# Table of density of states near the Fermi level and substitution energy: hafnium-doped crystals that contain carbon

For 7 hafnium-doped crystals that contain carbon, VASP 6.6.1 calculations at the PBEsol level give the density of states near the Fermi level and substitution energy shown below.

```
crystal,crystal structure,defect,DOS within 0.4 eV of the Fermi level (states/eV per atom),substitution energy (eV)
TiTaNb2C2,P3m1,"Hf-doped, cell of 24 atoms",0.638,0.03
TiWC,P3m1,"Hf-doped, cell of 27 atoms",0.446,0.30
ZrWCO,R3m,"Hf-doped, cell of 28 atoms",0.335,-0.09
TiTaC2,Pmmn,"Hf-doped, cell of 32 atoms",0.296,0.05
ZrTiCN,R3m,"Hf-doped, cell of 28 atoms",0.292,-0.22
ZrTa2C3,P-3m1,"Hf-doped, cell of 24 atoms",0.292,-0.19
Zr3TaC4,Pm-3m,"Hf-doped, cell of 32 atoms",0.238,-0.21
```

The substitution energy is highest for Hf-doped TiWC, at 0.30 eV, and lowest for Hf-doped ZrTiCN, at -0.22 eV. By and large, the crystals with the higher density of states near the Fermi level are also those with the higher substitution energy. Against this tendency, the density of states near the Fermi level of Hf-doped TiTaNb2C2 exceeds that of Hf-doped TiWC (0.638 states/eV per atom against 0.446 states/eV per atom), while its substitution energy is lower: 0.03 eV against 0.30 eV. Hf-doped TiTaC2 and Hf-doped ZrTa2C3 have nearly the same density of states near the Fermi level (0.296 states/eV per atom and 0.292 states/eV per atom) but clearly different substitution energies (0.05 eV and -0.19 eV). Mean substitution energy: -0.18 eV for the 4 crystals that contain zirconium, 0.13 eV for the rest.

Neutral defects only. The energies assume atoms are exchanged with the pure elements.